For 9 crystals of space group I4mm, the densities of states near the Fermi level were calculated with PBEsol, using SIESTA 5.4.2. The results are given in the following table. Structural relaxation had been carried out earlier with r2SCAN, not with the method of these calculations. Mean atomic masses follow from the formulas alone and are not part of the computed results.

| crystal | mean atomic mass (u) | DOS within 0.2 eV of the Fermi level (states/eV per atom) |
|---|---|---|
| TiCu2AgW | 93.33 | 0.88 |
| TiAl2RuW | 77.35 | 0.72 |
| Nb3MoCN2 | 59.24 | 0.54 |
| TaNb2CN2 | 67.80 | 0.43 |
| HfTaNbN3 | 82.39 | 0.37 |
| ZrTi2CN2 | 37.83 | 0.33 |
| HfTiNbN3 | 60.21 | 0.33 |
| ZrHf2CN2 | 81.37 | 0.25 |
| CdSn4Te3S2 | 103.42 | 0.19 |

- The highest density of states near the Fermi level in the table is that of TiCu2AgW, at 0.88 states/eV per atom, and the lowest is that of CdSn4Te3S2, at 0.19 states/eV per atom.
- No clear connection between the mean atomic mass and the density of states near the Fermi level is apparent in these data.
- For the 6 entries that contain nitrogen, the mean density of states near the Fermi level comes to 0.38 states/eV per atom. The rest of the table averages 0.60 states/eV per atom.